# Table of band gaps for crystals that contain magnesium

We calculate the band gaps of 11 crystals that contain magnesium. We use LAK and run the calculations in VASP. The table below shows the results. r2SCAN provides the relaxed structures. The calculations here start from them. No calculation gives the mean atomic mass. We take it from the formula.

```
crystal,structure,band gap (eV),mean atomic mass (u)
Mg3Sc,P6_3/mmc,0.0,29.5
MgZrInC,P-6m2,0.0,60.6
Mg3Ir,P6_3/mmc,0.0,66.3
MgZn3Bi2S,P4/mmm,0.0,95.8
Mg3Si2GeSb6,P31m,0.0,77.7
KMgBi,P4/nmm,0.6,90.8
MgSn3C4N8,R-3m,0.9,33.8
MgSiAsP,I2_12_12_1,1.9,39.6
MgAl4CdS8,F-43m,3.2,35.8
Ca3MgC4N8,R-3m,3.9,19.0
MgSiN2,Pna2_1,5.2,20.1
```

The mean band gap is 3.3 eV for the 3 crystals that contain nitrogen and 0.7 eV for all others. Crystals with a higher mean atomic mass mostly have a smaller band gap. An exception is KMgBi against Mg3Sc. Its mean atomic mass is higher (90.8 u against 29.5 u), yet its band gap is larger (0.6 eV against 0.0 eV). Calculations like these leave open whether each crystal can actually be made. A few may exist only on paper.